### Table of band gaps for crystals that contain lithium

VASP 6.6.1 calculations with PBE0 gave the band gaps of the 16 crystals that contain lithium in the table. All crystal structures had been relaxed with PBEsol before these calculations. The mean atomic mass is taken from the formula, not computed.

<table>
<tr><th>crystal</th><th>mean atomic mass (u)</th><th>band gap (eV)</th></tr>
<tr><td>LiRuN (P6_3mc)</td><td>40.67</td><td>1.3</td></tr>
<tr><td>LiZnP (half-Heusler)</td><td>34.43</td><td>2.5</td></tr>
<tr><td>Li2AgAuO2 (Fmmm)</td><td>58.45</td><td>3.0</td></tr>
<tr><td>LiGaTe2 (I-42d)</td><td>82.97</td><td>3.2</td></tr>
<tr><td>Li3BiSe3 (R3c)</td><td>66.67</td><td>3.6</td></tr>
<tr><td>Li5ReO6 (C2/m)</td><td>26.41</td><td>4.1</td></tr>
<tr><td>Na6LiAgS4 (C2/m)</td><td>31.75</td><td>4.2</td></tr>
<tr><td>NaLi4ReO6 (C2)</td><td>27.75</td><td>4.2</td></tr>
<tr><td>BaLi2S2 (P-3m1)</td><td>43.07</td><td>4.5</td></tr>
<tr><td>NaLi3Cr2O8 (C2/m)</td><td>19.70</td><td>4.7</td></tr>
<tr><td>KLiNb2O6 (R3)</td><td>32.78</td><td>4.9</td></tr>
<tr><td>Li2TaNbO6 (R3)</td><td>38.37</td><td>5.7</td></tr>
<tr><td>NaLiTa2Ge2O10 (C2)</td><td>43.57</td><td>5.8</td></tr>
<tr><td>LiBr (zinc blende)</td><td>43.42</td><td>6.9</td></tr>
<tr><td>LiBr (rock salt)</td><td>43.42</td><td>7.1</td></tr>
<tr><td>Li2O (antifluorite)</td><td>9.96</td><td>7.4</td></tr>
</table>

No pattern connecting mean atomic mass and band gap emerges from this table.